### A survey of maximum shift of a host atom and density of states near the Fermi level in point defects in crystals that contain lithium

For 7 point defects in crystals that contain lithium, the maximum shift of a host atom and density of states near the Fermi level were calculated with PBEsol, using VASP 6.6.1. The results are collected in the table that follows.

| crystal | crystal structure | defect | max. shift of a host atom (Å) | DOS within 0.4 eV of the Fermi level (states/eV per atom) |
|---|---|---|---|---|
| Li7Sn2 | Cmmm | Sn vacancy (next to 14 Li), cell of 35 atoms | 0.346 | 0.222 |
| Li2AlAg | F-43m | Li vacancy (next to 4 Ag and 4 Li), cell of 31 atoms | 0.224 | 0.341 |
| Li2InAg | F-43m | In-on-Ag antisite, cell of 32 atoms | 0.079 | 0.316 |
| LiHg | CsCl type | Li-on-Hg antisite, cell of 32 atoms | 0.068 | 0.321 |
| LiFeP | P4/nmm | Li vacancy, cell of 23 atoms | 0.050 | 0.702 |
| Li2GaRh | I-4m2 | Rh-on-Ga antisite, −3% biaxial strain in the (001) plane, cell of 32 atoms | 0.048 | 0.387 |
| Li3Cd | Fm-3m | Cd-on-Li antisite (next to 8 Li), cell of 32 atoms | 0.017 | 0.405 |

Crystals with a larger maximum shift of a host atom tend, on the whole, to have a lower density of states near the Fermi level. The trend fails for the Li vacancy in Li2AlAg against the In-on-Ag antisite in Li2InAg: the Li vacancy in Li2AlAg leads in maximum shift of a host atom (0.224 Å against 0.079 Å), but its density of states near the Fermi level is higher (0.341 states/eV per atom against 0.316 states/eV per atom). Of all the entries, the Sn vacancy in Li7Sn2 shows the largest maximum shift of a host atom and the Cd-on-Li antisite in Li3Cd the smallest: 0.346 Å against 0.017 Å.